## Calculated maximum atomic spin moments of crystals that contain oxygen

Using VASP 6.6.1 with SCAN, we computed the maximum atomic spin moments of 16 crystals that contain oxygen, and the table reports the results. All structures used here were relaxed beforehand with PBE. The mean atomic mass in the table is not a result of the calculations but follows directly from the formula.

\begin{tabular}{lrrr}
\hline
crystal & structure & max. spin moment of an atom (μB) & mean atomic mass (u) \\
\hline
TiCrPb2O6 & P4/mmm & 2.168 & 61 \\
BaSrCu4B4O12 & I422 & 0.659 & 32 \\
TaRuO4 & Cmmm & 0.858 & 58 \\
TiBO3 & R-3c & 0.944 & 21 \\
MgMn2O4 & Fddd & 3.649 & 28 \\
MnO & I-4m2 & 4.322 & 35 \\
Ba2MnNiO6 & P4/mmm & 2.604 & 48 \\
LiVC2O6 & R32 & 1.863 & 18 \\
Fe2O3 & I4/mmm & 4.142 & 32 \\
Co3O4 & Fd-3m & 2.610 & 34 \\
CrPdO2 & C2/m & 2.768 & 48 \\
LuTiB2O6 & R-3 & 0.913 & 34 \\
Ba2MgIrO6 & Fm-3m & 0.000 & 59 \\
LaV2AgO6 & P4/mmm & 1.063 & 44 \\
Mn2SO & R-3m & 4.340 & 39 \\
HfV3O8 & C2/m & 1.120 & 38 \\
\hline
\end{tabular}

- The largest maximum atomic spin moment in the table belongs to Mn2SO (4.340 μB), and the smallest to Ba2MgIrO6 (0.000 μB).
- Within this table, the mean atomic mass and the maximum atomic spin moment show no clear relation.
- Taking only the 4 crystals that contain manganese, the mean maximum atomic spin moment comes to 3.729 μB. Over all other entries it is 1.592 μB.